**Crystals of space group I4/mcm: density and volume per atom**

We begin with a table of 8 crystals of space group I4/mcm and their density and volume per atom. The values come from calculations with PBE, carried out in VASP 6.6.1. The column with the mean atomic mass is not calculated. Its values follow from the formula of each crystal.

| crystal | density (g/cm³) | mean atomic mass (u) | volume per atom (Å³) |
|---|---|---|---|
| RbAl2 | 2.2 | 46.5 | 34.84 |
| AlIn2 | 5.9 | 85.5 | 24.16 |
| MgS | 1.9 | 28.2 | 24.06 |
| MoTe2 | 8.6 | 117.0 | 22.63 |
| P | 2.5 | 31.0 | 20.70 |
| Ta2Au | 16.8 | 186.3 | 18.42 |
| SiGe2 | 5.2 | 57.8 | 18.29 |
| NbC2 | 6.6 | 39.0 | 9.88 |

Among the crystals in the table, Ta2Au has the highest density (16.8 g/cm³), and MgS has the lowest density (1.9 g/cm³). There is a tendency in the table for the mean atomic mass to be higher where the density is higher. NbC2 and SiGe2 are one example that goes against this tendency. NbC2 has the higher density (6.6 g/cm³ against 5.2 g/cm³), but its mean atomic mass is lower: 39.0 u against 57.8 u. Although the atoms of SiGe2 are heavier, it is the less dense of the two. They take up more room, 18.29 Å³ per atom against 9.88 Å³ for NbC2, and since density is the mean atomic mass divided by the volume per atom, this explains the difference.